Calculated density and mean nearest-neighbour distance of crystals of four elements

This table gives the density and mean nearest-neighbour distance of 10 crystals of four elements, as obtained from SevenNet-l3i5+D3(BJ) calculations carried out in SevenNet 0.13.0. Unlike the other columns, the mean atomic mass does not come from the calculations but simply from the formula.

<table>
<tr><th>crystal</th><th>density (g/cm³)</th><th>mean nearest-neighbour distance (Å)</th><th>mean atomic mass (u)</th></tr>
<tr><td>SiGeSnAs4 (P2)</td><td>5.088</td><td>2.446</td><td>74.16</td></tr>
<tr><td>In2SiGeO7 (Cm)</td><td>5.269</td><td>1.767</td><td>40.21</td></tr>
<tr><td>MgAlGaS4 (R3m)</td><td>2.960</td><td>2.343</td><td>35.61</td></tr>
<tr><td>YScSi2O7 (C2)</td><td>3.711</td><td>1.734</td><td>27.46</td></tr>
<tr><td>GaInSbP (Pmm2)</td><td>5.202</td><td>2.517</td><td>84.32</td></tr>
<tr><td>MgZnSeS (P3m1)</td><td>3.687</td><td>2.393</td><td>50.18</td></tr>
<tr><td>Y2SiGeO7 (Cm)</td><td>4.291</td><td>1.789</td><td>35.50</td></tr>
<tr><td>LuBiS2O (P4/nmm)</td><td>7.495</td><td>2.448</td><td>92.81</td></tr>
<tr><td>NaLaPb2O6 (I-42m)</td><td>7.632</td><td>2.243</td><td>67.23</td></tr>
<tr><td>AlGaIn2P4 (P1)</td><td>4.102</td><td>2.406</td><td>56.28</td></tr>
</table>

- The mean nearest-neighbour distance is largest for GaInSbP (2.517 Å) and smallest for YScSi2O7 (1.734 Å).
- In most cases, a larger mean nearest-neighbour distance goes together with a higher mean atomic mass.
- MgZnSeS is an exception to this trend: its mean nearest-neighbour distance is larger than that of NaLaPb2O6 (2.393 Å against 2.243 Å), yet its mean atomic mass is lower (50.18 u against 67.23 u).

It should be kept in mind that such calculations cannot tell whether every one of these crystals can actually be made. Some are known only on paper.